## Mean nearest-neighbour distances: results for crystals of four elements

Calculations with PBE in VASP 6.6.1 gave mean nearest-neighbour distances for 8 crystals of four elements, as tabulated below. Unlike the other columns, mean atomic mass follows from the formula alone.

```
crystal      structure  mean nearest-neighbour distance (Å)  mean atomic mass (u)
La2In3Sn2Pb       Pmmm                               3.3731                 133.4
Ta3Nb3C5N           Pm                               2.1429                  74.6
AlGaCoRu          P4mm                               2.5347                  64.2
Rb3K3Ag2O2       P-4m2                               2.9749                  62.1
Ga3Ge2BiS8        C222                               2.4819                  58.6
Na2CoPbO4         C2/m                               2.2303                  47.0
HfTi3S4O4         Cmmm                               2.1410                  42.9
Li2ZrWO6            R3                               1.9686                  38.5
```

The largest mean nearest-neighbour distance in the table belongs to La2In3Sn2Pb at 3.3731 Å, the smallest to Li2ZrWO6 at 1.9686 Å. Mean atomic mass generally follows mean nearest-neighbour distance: crystals whose mean nearest-neighbour distance is larger mostly have a higher mean atomic mass. Rb3K3Ag2O2 and Ta3Nb3C5N run against this tendency. Rb3K3Ag2O2 has the larger mean nearest-neighbour distance, 2.9749 Å against 2.1429 Å, yet its mean atomic mass is lower: 62.1 u against 74.6 u. Not every crystal here is known to be makeable, since calculations of this kind do not show that. Some exist only on paper.